Fermi velocity, lattice parameter a and density computed for crystals of the Cu3Au type

The following table reports the Fermi velocity, lattice parameter a and density of 19 crystals of the Cu3Au type. All values were computed at the SCAN level with VASP.

| crystal | mean Fermi velocity (×10⁵ m/s) | a (Å) | density (g/cm³) |
|---|---|---|---|
| MgGa3 | 13.7 | 4.11 | 5.6 |
| Ag3As | 9.9 | 4.10 | 9.6 |
| Cu3As | 9.7 | 3.68 | 8.9 |
| LaPd3 | 7.9 | 4.19 | 10.4 |
| TaIr3 | 6.9 | 3.85 | 22.0 |
| Li3As | 4.6 | 3.94 | 2.6 |
| YPd3 | 4.6 | 4.08 | 10.0 |
| YPt3 | 4.4 | 4.05 | 16.8 |
| ScPt3 | 4.3 | 3.93 | 17.2 |
| FePt3 | 4.2 | 3.84 | 18.8 |
| HgPt3 | 4.0 | 4.00 | 20.4 |
| FeNi3 | 4.0 | 3.50 | 9.0 |
| FePd3 | 3.8 | 3.84 | 11.0 |
| Pt3Ge | 3.5 | 3.89 | 18.5 |
| TaCo3 | 3.2 | 3.58 | 12.9 |
| ZrPd3 | 2.7 | 3.98 | 10.8 |
| Ni3Pt | 2.7 | 3.59 | 13.3 |
| Ni3Ge | 1.7 | 3.52 | 9.5 |
| Ni3Si | 1.6 | 3.45 | 8.3 |

The largest lattice parameter a in the table is that of LaPd3, at 4.19 Å, whereas Ni3Si, at 3.45 Å, has the smallest. The Fermi velocity tends to be higher where the lattice parameter a is larger, although the trend is not strict. Not all crystals follow this pattern. The lattice parameter a is larger for HgPt3 (4.00 Å) than for Cu3As (3.68 Å), whereas the Fermi velocity of HgPt3 (4.0 ×10⁵ m/s) is lower than that of Cu3As (9.7 ×10⁵ m/s). The trend is also broken by ZrPd3 relative to FePt3: despite a larger lattice parameter a (3.98 Å versus 3.84 Å), ZrPd3 shows a Fermi velocity of 2.7 ×10⁵ m/s, which is lower than the 4.2 ×10⁵ m/s of FePt3. For the 4 crystals that contain nickel, the mean lattice parameter a amounts to 3.52 Å. The remaining crystals average 3.94 Å. Despite a similar lattice parameter a, 4.10 Å for Ag3As and 4.08 Å for YPd3, the two crystals differ considerably in Fermi velocity: 9.9 ×10⁵ m/s and 4.6 ×10⁵ m/s.